## The band gap, elastic constant C44, Young's modulus and volume per atom of crystals that contain zinc

The table lists the band gap, elastic constant C44, Young's modulus and volume per atom of 7 crystals that contain zinc. The values were calculated with PBEsol in the unnamed code. Measured band gaps are usually larger than those calculated with PBEsol.

| crystal | band gap (eV) | C44 (GPa) | Young's modulus (GPa) | volume per atom (Å³) |
|---|---|---|---|---|
| Zn2GaPN4 (I-4) | 2.4 | 147 | 266 | 10.6 |
| Zn2GaAgS4 (I-42m) | 1.5 | 39 | 76 | 20.1 |
| Y2ZnNiO6 (R-3) | 1.3 | 37 | 136 | 10.6 |
| MgZnCd2Te4 (I-4) | 1.2 | 21 | 41 | 32.3 |
| ZnO (rock salt) | 0.9 | 85 | 185 | 9.7 |
| Zn2Hg2TeSe2S (P3m1) | 0.0 | 16 | 49 | 25.9 |
| ThZn2 (P6/mmm) | 0.0 | 42 | 103 | 20.6 |

Crystals with a higher elastic constant C44 mostly have a higher Young's modulus as well. Zn2GaAgS4 and Y2ZnNiO6 are an exception. Zn2GaAgS4 has the higher elastic constant C44 (39 GPa against 37 GPa). Yet its Young's modulus is lower, at 76 GPa against 136 GPa. Among these crystals, the elastic constant C44 is highest for Zn2GaPN4 and lowest for Zn2Hg2TeSe2S. The values are 147 GPa and 16 GPa.